Below are the layer spacing, energy above the bulk and mean nearest-neighbour distance of 11 sheets that contain selenium, all computed with PET-OMat-S+D3(BJ) using UPET.

```json
[
  {"crystal": "BiSbSe3", "form": "3 layers", "layer spacing (Å)": 9.4709, "energy above the bulk (J/m²)": 0.38, "mean nearest-neighbour distance (Å)": 2.861},
  {"crystal": "GaSe", "form": "2 layers", "layer spacing (Å)": 7.9364, "energy above the bulk (J/m²)": 0.30, "mean nearest-neighbour distance (Å)": 2.464},
  {"crystal": "WMoSe4", "form": "3 layers", "layer spacing (Å)": 6.4232, "energy above the bulk (J/m²)": 0.58, "mean nearest-neighbour distance (Å)": 2.531},
  {"crystal": "As4Se3S3", "form": "3 layers", "layer spacing (Å)": 6.5150, "energy above the bulk (J/m²)": 0.49, "mean nearest-neighbour distance (Å)": 2.427},
  {"crystal": "Sn3SeS5", "form": "2 layers", "layer spacing (Å)": 5.9429, "energy above the bulk (J/m²)": 0.33, "mean nearest-neighbour distance (Å)": 2.593},
  {"crystal": "Zr2Se3S", "form": "2 layers", "layer spacing (Å)": 5.9957, "energy above the bulk (J/m²)": 0.45, "mean nearest-neighbour distance (Å)": 2.622},
  {"crystal": "SnSeS", "form": "5 layers", "layer spacing (Å)": 5.9204, "energy above the bulk (J/m²)": 0.36, "mean nearest-neighbour distance (Å)": 2.643},
  {"crystal": "Bi4TeSe5", "form": "2 layers", "layer spacing (Å)": 9.7015, "energy above the bulk (J/m²)": 0.35, "mean nearest-neighbour distance (Å)": 2.917},
  {"crystal": "Sn2SeS3", "form": "4 layers", "layer spacing (Å)": 5.9378, "energy above the bulk (J/m²)": 0.34, "mean nearest-neighbour distance (Å)": 2.605},
  {"crystal": "SnSe2", "form": "5 layers", "layer spacing (Å)": 6.0196, "energy above the bulk (J/m²)": 0.40, "mean nearest-neighbour distance (Å)": 2.732},
  {"crystal": "GeSnSb4Se8", "form": "2 layers", "layer spacing (Å)": 13.2072, "energy above the bulk (J/m²)": 0.44, "mean nearest-neighbour distance (Å)": 2.779}
]
```

The highest energy above the bulk belongs to WMoSe4 at 0.58 J/m², the lowest energy above the bulk to GaSe at 0.30 J/m². In this table, layer spacing and energy above the bulk show no clear relation. The layer spacing of Sn3SeS5 and of Zr2Se3S is almost equal, 5.9429 Å and 5.9957 Å, yet the energy above the bulk differs clearly, 0.33 J/m² against 0.45 J/m².